Computed volume per atom and density of crystals of space group I4/mmm

Calculations with PET-OMAD-S in UPET gave volume per atom and density for 15 crystals of space group I4/mmm. The table collects the results. Mean atomic masses come from the chemical formula alone.

| crystal | volume per atom (Å³) | mean atomic mass (u) | density (g/cm³) |
|---|---|---|---|
| LuC2 | 12.2 | 66 | 9.03 |
| Nb4C3 | 12.3 | 58 | 7.83 |
| ZnBe3Se2S2 | 14.5 | 39 | 4.51 |
| Ca2ZnCl2O2 | 16.0 | 35 | 3.68 |
| Sr2ZnN2 | 18.5 | 54 | 4.82 |
| TlNi2Se2 | 19.0 | 96 | 8.38 |
| Zr2Zn | 19.7 | 83 | 6.97 |
| Cd | 21.3 | 112 | 8.77 |
| Mg | 22.4 | 24 | 1.80 |
| InAu3Sb2 | 22.5 | 158 | 11.65 |
| GaIn2 | 23.1 | 100 | 7.18 |
| Zr2Pb3S7 | 24.4 | 86 | 5.83 |
| BaHg2As2 | 25.6 | 138 | 8.92 |
| Na3Sn | 27.4 | 47 | 2.84 |
| Cs2AgBiI4Br2 | 39.9 | 125 | 5.21 |

At 11.65 g/cm³, InAu3Sb2 has the highest density in the table. At the other end stands Mg, with 1.80 g/cm³. In most pairs of crystals, the one with the higher density also has the higher mean atomic mass. The tendency fails for LuC2 and Cs2AgBiI4Br2. The density is 9.03 g/cm³ for LuC2 and 5.21 g/cm³ for Cs2AgBiI4Br2. The mean atomic mass is 66 u for LuC2 and 125 u for Cs2AgBiI4Br2, so that of LuC2 is lower. Cs2AgBiI4Br2 has the heavier atoms of the two. It is still the less dense one. Its atoms take up more room, at 39.9 Å³ per atom against 12.2 Å³ for LuC2. Density is the mean atomic mass divided by the volume per atom, so this explains the difference. For LuC2 the density is 9.03 g/cm³, close to the 8.92 g/cm³ of BaHg2As2. The mean atomic mass of LuC2, 66 u, differs clearly from the 138 u of BaHg2As2.